Calculated maximum shift of a host atom, defect formation energy and outward shift of the neighbours of point defects in crystals that contain platinum

For each of 11 point defects in crystals that contain platinum, the table shows the maximum shift of a host atom, defect formation energy and outward shift of the neighbours. These figures were computed with r2SCAN+D3(BJ), using the unnamed code.

\begin{tabular}{lrrrrr}
\hline
crystal & crystal structure & defect & max. shift of a host atom (Å) & defect formation energy (eV) & mean outward shift of neighbours (Å) \\
\hline
ZrPt3Si4 & Pm & Pt vacancy (site 1 of 3), cell of 31 atoms & 1.487 & 1.418 & -0.19 \\
PtSnSe2S2 & P3m1 & Sn-on-Se antisite (next to 3 Pt), cell of 24 atoms & 0.170 & 1.152 & -0.02 \\
Zr3PtTe4S4 & Pm & Zr vacancy (site 2 of 3), cell of 23 atoms & 2.155 & 6.017 & -0.17 \\
Pt5Te2Se8 & P-3m1 & Se-on-Pt antisite (site 2 of 3), cell of 45 atoms & 0.146 & 1.861 & 0.14 \\
Hf2PtS6 & P-3m1 & Hf vacancy, cell of 35 atoms & 0.163 & 9.796 & -0.01 \\
TaPt3Se4S4 & P3m1 & Pt vacancy (site 1 of 3), cell of 35 atoms & 0.328 & 4.136 & 0.11 \\
TiNb2PtS8 & P3m1 & Nb vacancy (site 1 of 2), cell of 35 atoms & 0.224 & 5.576 & -0.04 \\
Ca2PtO4 & Pbam & O vacancy (next to 4 Ca and 1 Pt), cell of 27 atoms & 0.239 & 3.920 & -0.01 \\
PtTeS & P-3m1 & S-on-Te antisite, cell of 24 atoms & 0.169 & -0.208 & -0.07 \\
PdPt5Se12 & C2/m & Pt vacancy (site 2 of 3), cell of 35 atoms & 0.595 & 3.182 & -0.13 \\
Pt3SnSe6S2 & P3m1 & Se vacancy (site 5 of 6), cell of 35 atoms & 0.094 & 2.141 & -0.01 \\
\hline
\end{tabular}

Where the maximum shift of a host atom is larger, the outward shift of the neighbours is mostly smaller. Compare the Pt vacancy in TaPt3Se4S4 with the S-on-Te antisite in PtTeS. With 0.328 Å against 0.169 Å, the Pt vacancy in TaPt3Se4S4 has the larger maximum shift of a host atom. Its outward shift of the neighbours, however, is larger, at 0.11 Å against -0.07 Å. The tendency also fails for the O vacancy in Ca2PtO4 and the Sn-on-Se antisite in PtSnSe2S2. With 0.239 Å against 0.170 Å, the O vacancy in Ca2PtO4 has the larger maximum shift of a host atom, but its outward shift of the neighbours is larger: -0.01 Å compared with -0.02 Å for the Sn-on-Se antisite in PtSnSe2S2. Among these crystals, the Zr vacancy in Zr3PtTe4S4 has the largest maximum shift of a host atom (2.155 Å) and the Se vacancy in Pt3SnSe6S2 the smallest maximum shift of a host atom (0.094 Å).